**Calculated change in volume per atom and maximum gap near the Fermi level of point defects in crystals that contain niobium**

We ran PBEsol calculations in VASP for 9 point defects in crystals that contain niobium and report their change in volume per atom and maximum gap near the Fermi level in the following table.

```
crystal     crystal structure                      defect  change in volume (%)  max. gap near the Fermi level (eV)
NbFeSb           half-Heusler  Se-doped, cell of 24 atoms                 -1.32                                0.57
BaNaHfNbO6              F-43m   W-doped, cell of 40 atoms                 -0.48                                2.20
Li3NbO4                 I-43m   S-doped, cell of 32 atoms                  5.58                                3.10
YNbO4                    C2/c  Ta-doped, cell of 24 atoms                  0.04                                3.58
TaNbN2                   Imm2                    11.1% Zr                  0.57                                0.40
Li3NbS4                 P-43m                      25% As                  1.88                                1.88
NaNbO3                    R3c                    12.5% Zn                 -2.18                                2.34
TaNbO5                 P2_1/m  Mo-doped, cell of 28 atoms                 -0.73                                1.36
NbNO                   P2_1/c   F-doped, cell of 24 atoms                  0.53                                1.56
```

S-doped Li3NbO4 has the largest change in volume per atom in the table, 5.58 %, and NaNbO3 with 12.5% Zn the smallest, -2.18 %. No clear tendency links the maximum gap near the Fermi level to the change in volume per atom in this table.